### Computed density of states near the Fermi level, mean nearest-neighbour distance and surface energy for films with (010) faces

In this section I turn to 9 films with (010) faces. Their density of states near the Fermi level, mean nearest-neighbour distance and surface energy, as listed below, come from calculations with LDA that I carried out in GPAW.

```
crystal        crystal structure    film  DOS within 0.2 eV of the Fermi level (states/eV per atom)  mean nearest-neighbour distance (Å)  surface energy (J/m²)
ZrTiSi2(010)              Pmc2_1  10.2 Å                                                       0.71                               2.4881                   2.64
TiMo(010)                   Cmmm  11.5 Å                                                       1.13                               2.6120                   2.50
W3Si4Ge2(010)               C2/m   9.1 Å                                                       0.57                               2.5140                   2.39
TiVSi4(010)                 Amm2   6.9 Å                                                       0.53                               2.4245                   2.11
NiPtGe2(010)              Pmc2_1  17.8 Å                                                       0.43                               2.3683                   2.06
TiTaGe2(010)                Amm2   4.5 Å                                                       1.02                               2.5679                   1.91
HfTiGe2(010)                Amm2   7.5 Å                                                       0.75                               2.6416                   1.90
TaNbW2O8(010)               Cmmm  10.4 Å                                                       0.48                               1.9453                   1.65
WMoC2S2(010)                  Cm   3.7 Å                                                       0.55                               1.8725                  −0.09
```

By and large, density of states near the Fermi level and mean nearest-neighbour distance move in the same direction in this table. I note an exception in WMoC2S2(010) and NiPtGe2(010). Although WMoC2S2(010) has a higher density of states near the Fermi level (0.55 states/eV per atom) than NiPtGe2(010) (0.43 states/eV per atom), its mean nearest-neighbour distance of 1.8725 Å is smaller than the 2.3683 Å found for NiPtGe2(010). No crystal in the table exceeds HfTiGe2(010) in mean nearest-neighbour distance (2.6416 Å), and none falls below WMoC2S2(010) (1.8725 Å).